The values in the table were not taken from experiment but calculated with SevenNet-l3i5 in SevenNet 0.13.0: they gave the elastic constant C33, mean nearest-neighbour distance and elastic constant C11 of 8 crystals that contain gold.

| crystal | C33 (GPa) | mean nearest-neighbour distance (Å) | C11 (GPa) |
|---|---|---|---|
| CoAuAs2 (P-3m1) | 249 | 2.46 | 136.18 |
| Ni2AuSn (P-6m2) | 188 | 2.53 | 166.07 |
| Co5Au4Sn3 (P3m1) | 42 | 2.58 | 124.88 |
| Zn2AuPtGe2 (R-3m) | 88 | 2.61 | 69.41 |
| NiAuSn2 (P3m1) | 121 | 2.64 | 116.83 |
| AuHg2PtGe2 (R-3m) | 46 | 2.72 | 60.77 |
| Mg2Zn2AgAu (P-6m2) | 61 | 2.74 | 116.43 |
| In2AuSb3 (P-3m1) | 45 | 2.93 | 38.75 |

On the whole, the elastic constant C11 was lower where the mean nearest-neighbour distance was larger. This did not hold for Ni2AuSn and CoAuAs2. Although the mean nearest-neighbour distance was larger for Ni2AuSn (2.53 Å) than for CoAuAs2 (2.46 Å), the elastic constant C11 of Ni2AuSn (166.07 GPa) was higher than that of CoAuAs2 (136.18 GPa).